Crystals of space group Pmn2_1: calculated minimum direct gaps

This screening covered 18 crystals of space group Pmn2_1. Their minimum direct gaps were computed with r2SCAN in GPAW and are collected in the table. Keep in mind that the mean atomic mass is taken from the formula and is not an output of the calculations.

| crystal | minimum direct gap (eV) | mean atomic mass (u) |
|---|---|---|
| LaLu2AlO6 | 4.2 | 61.2 |
| AlInAs2 | 1.1 | 72.9 |
| In2AsP | 0.5 | 83.9 |
| Ag3PSe4 | 1.0 | 83.8 |
| Al2AsP | 1.8 | 40.0 |
| Cd2TeSe | 0.8 | 107.8 |
| CdSnO2 | 1.1 | 65.8 |
| WSnO5 | 1.5 | 54.6 |
| GaAlAs2 | 1.8 | 61.6 |
| GaCd2AgS4 | 1.5 | 66.3 |
| Ga2AsP | 1.5 | 61.3 |
| SnSiO4 | 2.9 | 35.1 |
| AlInAsP | 1.8 | 61.9 |
| NbVO5 | 2.3 | 32.0 |
| Cu2HgSiTe4 | 0.4 | 108.3 |
| Cu3PSe4 | 0.3 | 67.2 |
| AlCuTe2 | 0.5 | 86.4 |
| TaNbO5 | 3.4 | 50.6 |

There is a general trend for the mean atomic mass to fall as the minimum direct gap rises, although it does not hold for every crystal. Compare Cd2TeSe and Cu3PSe4. The minimum direct gap of Cd2TeSe (0.8 eV) is larger than that of Cu3PSe4 (0.3 eV), but the mean atomic mass of Cd2TeSe (107.8 u) is higher than that of Cu3PSe4 (67.2 u).

Calculations of this kind do not show whether all of these crystals can be made, and some of them exist only on paper.